### Table of net spin moments per atom for crystals of space group P-3m1 that contain oxygen

We calculate the net spin moments per atom of 18 crystals of space group P-3m1 that contain oxygen with r2SCAN, using VASP, and collect the results in the table below. We take the mean atomic mass from the formula, not from the calculations.

\begin{tabular}{lrr}
\hline
crystal & net moment per atom (μB) & mean atomic mass (u) \\
\hline
Gd2SeO2 & 2.80 & 85 \\
Gd2O3 & 2.80 & 72 \\
Eu2O3 & 2.40 & 70 \\
GdLuO3 & 1.40 & 76 \\
GdInO3 & 1.40 & 64 \\
Nd2O3 & 1.20 & 67 \\
Pr2O3 & 0.80 & 66 \\
Pr2SeO2 & 0.80 & 79 \\
Ba2SrFe3O9 & 0.80 & 45 \\
BaSr2Fe3O9 & 0.79 & 42 \\
BaSrMn2O6 & 0.60 & 43 \\
CrAg2O2 & 0.55 & 60 \\
CsFeMo2O8 & 0.42 & 42 \\
Ba2MnCoO6 & 0.40 & 48 \\
Ba3Nb2MnO9 & 0.33 & 53 \\
CsVMo2O8 & 0.17 & 42 \\
Ba3Ta2NiO9 & 0.13 & 65 \\
LaTiAl2O6 & 0.10 & 34 \\
\hline
\end{tabular}

With 64 u and 65 u, GdInO3 and Ba3Ta2NiO9 hardly differ in mean atomic mass. Their net spin moments per atom, 1.40 μB and 0.13 μB, differ clearly. The table shows a tendency for mean atomic mass and net spin moment per atom to rise together. Compare Ba3Ta2NiO9 with BaSr2Fe3O9: Ba3Ta2NiO9 has the higher mean atomic mass, 65 u against 42 u, while its net spin moment per atom of 0.13 μB is smaller than the 0.79 μB of BaSr2Fe3O9. The tendency also fails for Pr2SeO2 and GdInO3. Pr2SeO2 reaches a higher mean atomic mass than GdInO3, 79 u against 64 u, and still ends up with a smaller net spin moment per atom: 0.80 μB compared with 1.40 μB. Averaging the net spin moment per atom gives 2.10 μB over the 4 crystals that contain gadolinium and 0.68 μB over the others.